Using the unnamed code at the LDA level, the maximum atomic spin moment, shear modulus, bulk modulus and Poisson's ratio were obtained for 11 crystals of three elements. They are listed below.

| crystal | structure | max. spin moment of an atom (μB) | shear modulus (GPa) | bulk modulus (GPa) | Poisson's ratio |
|---|---|---|---|---|---|
| Mn3Ge2Sn | P6/mmm | 1.80 | 93.01 | 153 | 0.247 |
| CoNiPt4 | P4/mmm | 1.88 | 108.12 | 279 | 0.329 |
| CoNiPt4 | P4/nmm | 1.91 | 104.08 | 278 | 0.333 |
| LaFeO3 | cubic perovskite | 2.07 | 99.17 | 219 | 0.303 |
| LiCrO2 | C2/m | 2.09 | 88.97 | 147 | 0.249 |
| CrAuO2 | C2/m | 2.14 | 57.64 | 196 | 0.366 |
| NaCrO2 | C2/m | 2.20 | 88.32 | 144 | 0.246 |
| Cr2Pd5Pt | I4/mmm | 2.51 | 100.46 | 234 | 0.312 |
| Cr2Pd3Pt3 | Fmmm | 2.52 | 111.96 | 257 | 0.310 |
| FeNiPt2 | P4/mmm | 2.99 | 112.38 | 264 | 0.314 |
| MnZn3S4 | Pm-3m | 3.70 | 52.42 | 100 | 0.276 |

The Poisson's ratio ranges from 0.246 for NaCrO2 to 0.366 for CrAuO2. The Poisson's ratio and the bulk modulus tend to rise together. The tendency does not hold for CrAuO2 and Cr2Pd3Pt3. Although CrAuO2 has the higher Poisson's ratio of the two (0.366, 0.310), its bulk modulus of 196 GPa is lower than the 257 GPa of Cr2Pd3Pt3. Splitting the table, the 5 crystals that contain platinum average 0.320 in Poisson's ratio, while the others average 0.281.